# Density of states near the Fermi level, bulk modulus and Young's modulus computed for crystals of two elements

The table lists 8 crystals of two elements with their density of states near the Fermi level, bulk modulus and Young's modulus. Every value comes from my PBE calculations in Quantum ESPRESSO.

```
crystal   structure  DOS within 0.2 eV of the Fermi level (states/eV per atom)  bulk modulus (GPa)  Young's modulus (GPa)
YP        rock salt                                                      0.105                85.6                  144.7
Al3Cu          Cmmm                                                      0.351                95.5                  103.1
Ta3Sb         Pm-3n                                                      0.366               188.5                  218.7
InPd      CsCl type                                                      0.380               114.9                   78.8
NbO           Pm-3m                                                      0.382               244.0                  375.0
Mg3Al    Cu3Au type                                                      0.410                44.4                   59.5
Al3Ni    Cu3Au type                                                      0.472               115.7                   95.7
RuO2         rutile                                                      0.596               257.0                  262.6
```

I see a general trend: a higher bulk modulus usually comes with a higher Young's modulus. An exception I noticed is InPd: its bulk modulus of 114.9 GPa is above the 85.6 GPa of YP, but its Young's modulus, 78.8 GPa, is lower than the 144.7 GPa I get for YP. Of all the crystals here, NbO has the highest Young's modulus, 375.0 GPa, and Mg3Al the lowest Young's modulus, 59.5 GPa. I averaged the Young's modulus separately: 86.1 GPa for the 3 crystals that contain aluminium, and 216.0 GPa for the rest.